# Maximum gap near the Fermi level, maximum atomic spin moment and defect formation energy of point defects in crystals that contain lanthanum

We ran LDA calculations in VASP on 6 point defects in crystals that contain lanthanum, and what you see in the table are the resulting maximum gap near the Fermi level, maximum atomic spin moment and defect formation energy.

```
crystal   crystal structure                                      defect  max. gap near the Fermi level (eV)  max. spin moment of an atom (μB)  defect formation energy (eV)
La2Si3O9             P6_3/m                La vacancy, cell of 27 atoms                               4.432                               0.4                          15.8
LaTaO4               Cmc2_1                La vacancy, cell of 23 atoms                               2.706                               0.4                          12.9
La3LuO6                  Cm  La vacancy (site 3 of 3), cell of 29 atoms                               3.768                               0.3                          12.8
La3YO6                   Cm  La vacancy (site 2 of 3), cell of 29 atoms                               3.831                               0.2                          13.0
LaYO3                  P3m1                La vacancy, cell of 29 atoms                               4.052                               0.2                          13.2
La2I3Cl3               Amm2           La interstitial, cell of 25 atoms                               1.580                               0.2                           0.6
```

Now compare defect formation energy with maximum gap near the Fermi level: crystals with a higher defect formation energy mostly have a larger maximum gap near the Fermi level too. Against the trend, the La vacancy in LaTaO4 has a higher defect formation energy than the La vacancy in La3LuO6, 12.9 eV against 12.8 eV, and a maximum gap near the Fermi level that is smaller, 2.706 eV against 3.768 eV. For maximum gap near the Fermi level, the two ends are the La vacancy in La2Si3O9 at 4.432 eV and the La interstitial in La2I3Cl3 at 1.580 eV. These are neutral defects. Their energies are given for exchanging atoms with the pure elements.